# Transverse speed of sound and maximum zone-centre phonon frequency without LO shift across crystals that contain lithium

The table lists the transverse speed of sound and maximum zone-centre phonon frequency without LO shift of 11 crystals that contain lithium, all calculated with MACE-MPA-0+D3(BJ) in MACE 0.3.16.

| crystal | structure | transverse speed of sound (km/s) | max. phonon at Γ, no LO shift (cm⁻¹) |
|---|---|---|---|
| Li3NO4 | Pnma | 4.1 | 909.7 |
| KLiTa2O6 | Cmmm | 3.9 | 905.7 |
| Li2TaNbO6 | R-3 | 4.0 | 898.5 |
| LiScNbAlO6 | Pm | 3.7 | 875.8 |
| Li2TaNbO6 | Pmm2 | 3.4 | 863.1 |
| Li2HfTeO6 | R3 | 3.8 | 780.0 |
| CsLiNb2O6 | R3 | 2.3 | 766.6 |
| RbLiNb2O6 | R3 | 2.3 | 757.8 |
| LiHf2BiO6 | C2/m | 1.8 | 703.3 |
| Li2GeS3 | Cmc2_1 | 2.5 | 417.8 |
| Li3NbTe3Se | R3m | 1.3 | 416.8 |

Li3NO4 reaches the highest maximum zone-centre phonon frequency without LO shift in the table (909.7 cm⁻¹), while Li3NbTe3Se has the lowest (416.8 cm⁻¹). Crystals with a higher maximum zone-centre phonon frequency without LO shift mostly have a higher transverse speed of sound as well. An exception appears between CsLiNb2O6 (maximum zone-centre phonon frequency without LO shift 766.6 cm⁻¹, transverse speed of sound 2.3 km/s) and Li2GeS3 (maximum zone-centre phonon frequency without LO shift 417.8 cm⁻¹, transverse speed of sound 2.5 km/s). The maximum zone-centre phonon frequency without LO shift is higher for CsLiNb2O6, but its transverse speed of sound is lower. The mean maximum zone-centre phonon frequency without LO shift is 889.1 cm⁻¹ for the 3 crystals that contain tantalum and 703.5 cm⁻¹ for the remaining ones. Li2GeS3 and Li3NbTe3Se nearly match in maximum zone-centre phonon frequency without LO shift (417.8 cm⁻¹ and 416.8 cm⁻¹). In transverse speed of sound they are clearly apart, with 2.5 km/s for Li2GeS3 and 1.3 km/s for Li3NbTe3Se.